## A comparison of crystals that contain silicon by Poisson's ratio, longitudinal speed of sound and density

This table contains 6 crystals that contain silicon together with their Poisson's ratio, longitudinal speed of sound and density. None of the values were taken from elsewhere, since I calculated all of them with RPBE in GPAW.

\begin{tabular}{lrrrr}
\hline
crystal & structure & Poisson's ratio & longitudinal speed of sound (km/s) & density (g/cm³) \\
\hline
SiGeSn2 & P-4m2 & 0.22 & 4.32 & 4.727 \\
NiSi2 & fluorite & 0.35 & 6.55 & 4.622 \\
SiSn & zinc blende & 0.21 & 4.86 & 4.263 \\
SiGe & P-6m2 & 0.20 & 6.14 & 3.708 \\
Si3As4 & P-43m & 0.22 & 5.05 & 4.002 \\
HfPtSi & half-Heusler & 0.32 & 4.54 & 11.522 \\
\hline
\end{tabular}

Of all the crystals in the table, HfPtSi has the highest density (11.522 g/cm³) and SiGe the lowest (3.708 g/cm³). Crystals with a higher density mostly have a higher Poisson's ratio as well, though this is a tendency and not a strict rule. I noticed at least one case that does not fit. With 4.727 g/cm³, the density of SiGeSn2 is higher than the 4.622 g/cm³ of NiSi2, but the Poisson's ratio of SiGeSn2 is lower, at 0.22 against 0.35.

With RPBE, calculated volumes tend to be slightly too large, so the densities come out slightly too low.